The table lists the shear modulus and density of 10 crystals that contain hafnium, all calculated with PET-MAD-S 1.6 in UPET.

| crystal | structure | shear modulus (GPa) | density (g/cm³) |
|---|---|---|---|
| Hf2Ti2SeS7 | Cm | 29.64 | 4.8 |
| YHf2 | R-3m | 43.19 | 9.8 |
| HfWS4 | Pc | 43.20 | 7.2 |
| Hf3TaC4 | P-43m | 68.44 | 10.3 |
| HfSi2C3 | P3m1 | 75.02 | 6.2 |
| HfPbO3 | cubic perovskite | 87.60 | 10.2 |
| Hf2TiN2 | P2/m | 110.89 | 11.0 |
| ZrHf3CN3 | Pmm2 | 148.59 | 11.8 |
| Hf4CN3 | Pm-3m | 154.50 | 13.5 |
| Hf2TiTaNbC5 | Imm2 | 173.65 | 10.7 |

The density is highest for Hf4CN3 and lowest for Hf2Ti2SeS7: 13.5 g/cm³ against 4.8 g/cm³. On the whole, the crystals with the higher shear modulus also have the higher density. Compare HfSi2C3 and YHf2. The shear modulus of HfSi2C3 is higher, 75.02 GPa against 43.19 GPa, but its density is lower: 6.2 g/cm³ against 9.8 g/cm³. If we take the 3 crystals that contain nitrogen, their density averages 12.1 g/cm³. The rest average 8.5 g/cm³.